**Density, volume per atom and band gap of crystals of space group P3m1**

Calculations with MS2 in VASP gave the density, volume per atom and band gap of 11 crystals of space group P3m1, which are listed in the table. The mean atomic mass in the table was not a result of the calculations but followed from the formula.

| crystal | density (g/cm³) | mean atomic mass (u) | volume per atom (Å³) | band gap (eV) |
|---|---|---|---|---|
| GaBSbAs | 5.9 | 69.30 | 19.3 | 0.0 |
| ScAl2N3 | 3.3 | 23.49 | 11.8 | 3.1 |
| SiGe6Sn5 | 5.3 | 88.12 | 27.4 | 0.0 |
| Ge5Sn2Pb | 6.1 | 100.97 | 27.7 | 0.0 |
| LuYO3 | 8.1 | 62.37 | 12.8 | 4.6 |
| YScO3 | 4.9 | 36.37 | 12.3 | 4.0 |
| Al2InSb2As | 4.7 | 81.20 | 28.8 | 0.2 |
| ZrNbWC3 | 9.9 | 67.33 | 11.3 | 0.0 |
| BaTiSe3 | 5.2 | 84.42 | 26.8 | 0.8 |
| Ge5Pb3 | 7.0 | 123.09 | 29.2 | 0.0 |
| YAl2N3 | 4.0 | 30.82 | 12.7 | 2.4 |

Averaged over the 3 crystals that contain yttrium, the band gap was 3.7 eV. For the remaining crystals the mean was 0.5 eV. Where the band gap was larger, the mean atomic mass was mostly lower. An example that did not follow was BaTiSe3 against ZrNbWC3. The band gap was 0.8 eV for BaTiSe3 and 0.0 eV for ZrNbWC3, yet the mean atomic mass of BaTiSe3 (84.42 u) was higher than that of ZrNbWC3 (67.33 u). Likewise, LuYO3 had a larger band gap than ScAl2N3, 4.6 eV compared with 3.1 eV. Its mean atomic mass, at 62.37 u, was nevertheless higher than the 23.49 u recorded for ScAl2N3.